### Minimum direct gaps of crystals with the zinc-blende structure

The entries in the table are the minimum direct gaps of 14 crystals with the zinc-blende structure, computed with r2SCAN in VASP. The geometries entering these calculations come from an earlier relaxation with PBE. Unlike the other columns, the mean atomic mass needs no calculation. It is fixed by the formula alone.

| crystal | mean atomic mass (u) | minimum direct gap (eV) |
|---|---|---|
| SnC | 65.4 | 0.848 |
| ZnO | 40.7 | 1.062 |
| CdTe | 120.0 | 1.101 |
| CdS | 72.2 | 1.493 |
| ZnTe | 96.5 | 1.672 |
| ZnSe | 72.2 | 1.710 |
| AlSb | 74.4 | 1.808 |
| GaN | 41.9 | 1.936 |
| GaP | 50.3 | 2.090 |
| AlAs | 51.0 | 2.370 |
| ZnS | 48.7 | 2.569 |
| AlP | 29.0 | 3.745 |
| AlN | 20.5 | 4.618 |
| SiC | 20.0 | 5.033 |

- Crystals with a higher mean atomic mass tend to have a smaller minimum direct gap, although the trend is not without exceptions.
- The trend does not hold for AlSb and ZnO. With 74.4 u, AlSb has the higher mean atomic mass (against 40.7 u for ZnO), but its minimum direct gap is larger: 1.808 eV against 1.062 eV.
- A further exception is found for ZnTe and SnC. The mean atomic mass of ZnTe is higher (96.5 u against 65.4 u), yet its minimum direct gap is larger (1.672 eV against 0.848 eV).